The mean nearest-neighbour distance and electronic permittivity of 8 crystals of space group Amm2 that contain phosphorus were computed with PBEsol. VASP 6.6.1 was used for all runs, and the table shows the results.

```
crystal	mean nearest-neighbour distance (Å)	electronic relative permittivity
Al4AsP3	2.38	8.6
AlGa3AsP3	2.37	10.6
Li4Si2PN3	1.82	5.1
VIn2PO8	1.70	3.7
Li4SiPCN3	1.72	3.8
AlGa2InP4	2.38	10.2
AlGa3P4	2.36	10.0
Al3InP4	2.38	8.9
```

Crystals with a larger mean nearest-neighbour distance mostly have a higher electronic permittivity as well. Al4AsP3 and AlGa3AsP3 go against this. Al4AsP3 has a larger mean nearest-neighbour distance (2.38 Å against 2.37 Å), yet its electronic permittivity is lower (8.6 against 10.6).